**Transverse speed of sound and elastic constant C44 of crystals that contain gadolinium, calculated values**

Calculated values of the transverse speed of sound and elastic constant C44 are reported here for 10 crystals that contain gadolinium. All calculations used MACE-MPA-0 as implemented in MACE.

```
crystal           structure  transverse speed of sound (km/s)  C44 (GPa)
GdY2N3                P-3m1                              4.09     112.17
GdGaO3     cubic perovskite                              3.31      83.34
LaGdSeO2               P3m1                              2.69      58.63
GdS               rock salt                              2.55      30.19
Gd2YO2               I4/mmm                              2.19      17.68
GdLuO3                P-3m1                              2.08      75.49
Gd2O3                 P-3m1                              2.03      63.19
Gd4BiSbO4            P4/mmm                              2.00      26.92
CeGd2O3               I-4m2                              1.87      28.17
KGdTe2                 R-3m                              1.75      15.83
```

In general, the transverse speed of sound is higher where the elastic constant C44 is higher, although the trend is not strict. The tendency does not hold for GdLuO3 compared with LaGdSeO2. Although the elastic constant C44 of GdLuO3 is higher, 75.49 GPa as opposed to 58.63 GPa, its transverse speed of sound of 2.08 km/s is lower than the 2.69 km/s of LaGdSeO2. Gd2O3 and GdS also do not follow the trend. The elastic constant C44 is higher for Gd2O3 (63.19 GPa) than for GdS (30.19 GPa), while the transverse speed of sound of Gd2O3 (2.03 km/s) is lower than that of GdS (2.55 km/s). The transverse speed of sound ranges from 1.75 km/s for KGdTe2 to 4.09 km/s for GdY2N3.